Every value in the table below is a calculated one: VASP 6.6.1 was used with rev-vdW-DF2 to obtain the formation energy and lattice parameter c of 8 crystals of space group Pm that contain chlorine.

```
crystal       formation energy (eV/atom)    c (Å)
Ge3SnAsS2Cl                        -0.30  10.3112
Sn4AsS2Cl                          -0.48  11.1682
GeSn3AsS2Cl                        -0.46  11.2141
Bi4SeS3Cl4                         -0.78  10.2005
Ge2Sn2AsS2Cl                       -0.39  11.0061
WMoCl4O4                           -1.68   7.6948
Ge4AsS2Cl                          -0.29  10.5245
Bi4Se3SCl4                         -0.75  11.4552
```

There is no obvious tendency connecting lattice parameter c and formation energy in this table, so one cannot be used to guess the other. If we separate out the 5 crystals that contain arsenic, their formation energy averages -0.38 eV/atom, against -1.07 eV/atom for the others.